For 10 crystals of two elements, the table gives the density, band gap and volume per atom as calculated with HSE06+D3(BJ) in the unnamed plane-wave code. We take the mean atomic mass from the formula, not from the calculations.

```
crystal	structure	density (g/cm³)	band gap (eV)	volume per atom (Å³)	mean atomic mass (u)
Te2S	Fmmm	5.7	0.00	27.78	96
CdO	rock salt	8.4	0.98	12.65	64
In2O3	Cmc2_1	7.6	2.29	12.11	56
NbO2	Cm	5.9	0.00	11.80	42
ZrO2	R-3m	5.2	5.66	13.04	41
NiS2	P6_3mc	4.4	0.00	15.31	41
SnF4	C2/c	5.9	5.03	11.05	39
Nb2O5	C2/m	4.6	3.79	13.67	38
SiS2	P4_2/nmc	2.5	2.51	20.02	31
H5C7	P2_1	1.3	3.67	9.55	7
```

CdO shows the highest density in the table, at 8.4 g/cm³, while H5C7 has the lowest, at 1.3 g/cm³. As a rule, where the density is higher, the mean atomic mass is higher too. One departure is seen for In2O3, whose density of 7.6 g/cm³ is higher than the 5.7 g/cm³ of Te2S, while its mean atomic mass of 56 u is lower than the 96 u of Te2S. Te2S is less dense than In2O3 even though its atoms are heavier. The reason is that they take up more room: 27.78 Å³ per atom against 12.11 Å³. On average, the density comes to 6.3 g/cm³ for the 5 crystals that contain oxygen and to 4.0 g/cm³ for the rest.